### Results for crystals of two elements: volume per atom and density

We calculated the volume per atom and density of 11 crystals of two elements with PBE, using VASP, and collected the results in this table. The mean atomic mass column comes straight from the chemical formula, not from the calculations. PBE usually gives volumes slightly larger than measured, so the densities come out slightly too low.

| crystal | mean atomic mass (u) | volume per atom (Å³) | density (g/cm³) |
|---|---|---|---|
| AuI3 (Fm-3m) | 144.4 | 30.8 | 7.8 |
| TaI3 (P4/mbm) | 140.4 | 40.7 | 5.7 |
| CsI (CsCl type) | 129.9 | 50.9 | 4.2 |
| Zn3Bi2 (R-3m) | 122.8 | 32.6 | 6.3 |
| Cr2Tl (cubic Laves) | 102.8 | 15.5 | 11.0 |
| LiW (P6_3mc) | 95.4 | 12.8 | 12.4 |
| TiNb3 (Cu3Au type) | 81.6 | 18.3 | 7.4 |
| PdGe4 (P6/mmm) | 79.4 | 19.9 | 6.6 |
| Y3Sc (Cu3Au type) | 77.9 | 30.3 | 4.3 |
| Zn2C (antifluorite) | 47.6 | 11.8 | 6.7 |
| TaH3 (Im-3) | 46.0 | 9.0 | 8.5 |

At 12.4 g/cm³, the density of LiW is the highest density here. The lowest density is that of CsI, at 4.2 g/cm³. Crystals with a higher density tend to have a smaller volume per atom. AuI3 doesn't follow this tendency: its density is higher than that of PdGe4 (7.8 g/cm³ against 6.6 g/cm³), yet its volume per atom is larger (30.8 Å³ against 19.9 Å³). Why is AuI3 denser than PdGe4 when its volume per atom is larger? Its mean atomic mass is 144.4 u, against 79.4 u for PdGe4. Density is that mass divided by the volume per atom, so the heavier atoms decide it.